Volume per atom, bulk modulus, maximum zone-centre phonon frequency without LO shift and shear modulus for a set of crystals that contain nitrogen

The following table gives the calculated volume per atom, bulk modulus, maximum zone-centre phonon frequency without LO shift and shear modulus for each of 10 crystals that contain nitrogen. All values were obtained with MACE-MPA-0 in MACE 0.3.16.

```
crystal            volume per atom (Å³)  bulk modulus (GPa)  max. phonon at Γ, no LO shift (cm⁻¹)  shear modulus (GPa)
TaW2CN2 (Amm2)                   10.304               393.7                                 535.8               162.86
Zr3CN2 (C2/m)                    12.463               252.8                                 538.0               162.48
VWN2 (P-6m2)                      9.342               336.3                                 449.5               154.29
Sc2Hf3C4N (R3m)                  12.560               216.1                                 642.2               147.87
TaNb4C2N3 (P-6m2)                11.250               342.1                                 572.7               123.33
ZrHfNO (R3m)                     12.338               218.7                                 502.3                70.24
Al6SbN5 (Cm)                     13.687                96.3                                 739.8                49.78
Al4Ga4As5N3 (Pm)                 18.111                72.6                                 533.6                30.62
AlIn2Sb2N (P3m1)                 26.648                51.2                                 649.7                13.76
CuTeCN (R3m)                     23.892                39.1                                2220.7                11.66
```

On the whole, crystals with a larger volume per atom have a lower bulk modulus. The tendency does not hold in every case. Compare TaW2CN2 and VWN2: the former has the larger volume per atom (10.304 Å³ against 9.342 Å³), but its bulk modulus is higher (393.7 GPa against 336.3 GPa). The volume per atom is largest for AlIn2Sb2N, which reaches 26.648 Å³, and smallest for VWN2, which has 9.342 Å³. Calculations such as these cannot tell us whether every crystal listed can actually be made, and some are known only on paper.